### Calculated maximum zone-centre phonon frequency without LO shift and shear modulus for crystals of space group P3m1

The table below lists the maximum zone-centre phonon frequency without LO shift and shear modulus of 14 crystals of space group P3m1, all calculated with PET-OMat-S in UPET 0.3.1.

```
crystal,"max. phonon at Γ, no LO shift (cm⁻¹)",shear modulus (GPa)
NiAuPdSn,239.73,16
Co5Ir5Ru2,270.02,128
Mn2TeS,279.44,10
MgZnSe2,279.96,20
Ni5Pd3Si2Ge2,348.59,34
MnCrGeP,411.11,81
HfTaNb4N6,559.83,93
Hf5Ti3C4,613.23,71
AlInSbN,642.47,19
TiMo3C4,672.03,56
Sr2PH,735.72,11
Si5Ge3PbC3,762.17,51
VGaC2,823.44,52
CaBe2CS,853.93,70
```

The shear modulus does not follow the maximum zone-centre phonon frequency without LO shift in any clear way across these crystals. The shear modulus spans the range from 10 GPa for Mn2TeS to 128 GPa for Co5Ir5Ru2.